Crystals that contain sulfur: minimum optical phonon frequency and band gap

This table gives calculated minimum optical phonon frequency and band gap for 12 crystals that contain sulfur. The calculations used PBEsol and were run in VASP 6.6.1.

| crystal | min. optical phonon at Γ (cm⁻¹) | band gap (eV) |
|---|---|---|
| NaBiS2 (R-3m) | 94 | 1.39 |
| LiIrS2 (P-3m1) | 174 | 1.06 |
| MgTiAs2S6 (R3) | 77 | 0.98 |
| Be2Cd3Se4S (I-4m2) | 24 | 0.96 |
| LiInS2 (I4_1/amd) | 62 | 0.92 |
| HfTiSi2S8 (I-4m2) | −57 | 0.91 |
| Bi2SO2 (I4/mmm) | 57 | 0.77 |
| LiTaS2 (P6_3/mmc) | 48 | 0.70 |
| LiNbS3 (R3c) | 36 | 0.61 |
| Ge4SnTe2S3 (R3m) | 38 | 0.27 |
| CuBiS2 (I-42d) | −29 | 0.00 |
| TlCdSbS (R3m) | 27 | 0.00 |

By minimum optical phonon frequency, LiIrS2 comes out on top with 174 cm⁻¹ and HfTiSi2S8 at the bottom with −57 cm⁻¹. There is a clear tendency here. Where the minimum optical phonon frequency is higher, the band gap is usually larger too. Compare LiTaS2 and Be2Cd3Se4S. The minimum optical phonon frequency is 48 cm⁻¹ for LiTaS2 and 24 cm⁻¹ for Be2Cd3Se4S, so LiTaS2 has the higher minimum optical phonon frequency. Still, its band gap of 0.70 eV is smaller than the 0.96 eV of Be2Cd3Se4S. Here is a further case. HfTiSi2S8 has a minimum optical phonon frequency of −57 cm⁻¹ and a band gap of 0.91 eV. Ge4SnTe2S3 has a higher minimum optical phonon frequency of 38 cm⁻¹, yet its band gap is smaller, at 0.27 eV.

Some frequencies here may be negative. Those are imaginary, and they mean the structure does not hold in this form.